**Band gaps in a set of crystals of space group P-3m1 that contain copper**

For 6 crystals of space group P-3m1 that contain copper we calculated the band gaps with WC, using GPAW, and the results are collected in the following table. The crystal structures had been relaxed with PBEsol before these calculations. The mean atomic mass in the table is not a result of the calculations. It follows directly from the formula.

```
crystal    band gap (eV)  mean atomic mass (u)
Al3Cu2               0.0                    42
Zn2BeCu3             0.0                    55
ZnBe2Cu3             0.0                    46
GaInCu2O4            0.4                    47
ScGaCu2O4            1.0                    38
AlGaCu2O4            1.4                    36
```

On the whole, the band gap goes down as the mean atomic mass goes up: where the mean atomic mass is higher, the band gap tends to be smaller. Not every pair fits. GaInCu2O4 has a mean atomic mass of 47 u and Al3Cu2 one of 42 u, so the mean atomic mass of GaInCu2O4 is higher, but the band gap of GaInCu2O4 is larger: 0.4 eV, compared with 0.0 eV for Al3Cu2. If we split the table, the 3 crystals that contain oxygen come to a mean band gap of 0.9 eV, compared with 0.0 eV for the others.